Memo on density, elastic constant C33 and shear modulus of crystals of two elements

The density, elastic constant C33 and shear modulus of 10 crystals of two elements are tabulated below. I obtained them from calculations with PET-MAD-S 1.6, carried out in UPET.

| crystal | density (g/cm³) | C33 (GPa) | shear modulus (GPa) |
|---|---|---|---|
| Au5Sn (R32) | 16.4 | 141 | 17 |
| Ta2Mo5 (I4/mmm) | 12.2 | 313 | 95 |
| Hf2Zn (I4/mmm) | 12.0 | 136 | 44 |
| Th2Sn (I4/mcm) | 10.6 | 79 | 26 |
| RuGe2 (I4/mcm) | 8.8 | 249 | 63 |
| MoP (I4_1md) | 7.3 | 286 | 111 |
| CdSe (P3_221) | 6.2 | 83 | 19 |
| SiGe (R3) | 4.3 | 114 | 54 |
| SiGe (R-3m) | 3.9 | 155 | 47 |
| Si3Sn (P3m1) | 3.6 | 166 | 41 |

In general, a higher shear modulus goes with a higher elastic constant C33 in this set, with some exceptions. I find that SiGe (R3) and Si3Sn break the tendency. SiGe (R3) has the higher shear modulus (54 GPa to 41 GPa), while its elastic constant C33, 114 GPa, is lower than that of Si3Sn, 166 GPa. I find the highest shear modulus for MoP, 111 GPa, and the lowest shear modulus for Au5Sn, 17 GPa. I split the table into the 3 crystals that contain tin and the remainder. The mean shear modulus is 28 GPa in the first group and 62 GPa in the second.